For 11 crystals of space group R3m I have computed the shear modulus, bulk modulus, elastic constant C13 and elastic constant C11 with rVV10, using the unnamed plane-wave code. The results are collected in the table below.

```
crystal   shear modulus (GPa)  bulk modulus (GPa)  C13 (GPa)  C11 (GPa)
CSO                      4.39                   9        1.8       13.0
SeCO                     4.89                   9        2.4       13.1
Ga2TeSe                 16.68                  29       13.2       74.4
GeSe                    22.24                  38       24.5       91.6
InSbSe3                 12.57                  38       23.5       72.9
GeSb2Se4                22.70                  39       25.1       84.4
InBiS3                  13.10                  39       22.0       78.0
GeS                     24.32                  41       28.1       97.8
ReTeS                   16.57                  46       30.7      102.0
WSe2                    32.49                  51       16.7      176.2
BN                      93.48                 136       −0.9      867.2
```

I find that elastic constant C11 and shear modulus tend to rise together: where the elastic constant C11 is higher, the shear modulus is usually higher as well. I note an exception in ReTeS and GeSb2Se4. Although ReTeS has a higher elastic constant C11 (102.0 GPa) than GeSb2Se4 (84.4 GPa), its shear modulus of 16.57 GPa is lower than the 22.70 GPa found for GeSb2Se4. Of the crystals in the table, BN has the highest shear modulus, 93.48 GPa, and CSO the lowest, 4.39 GPa.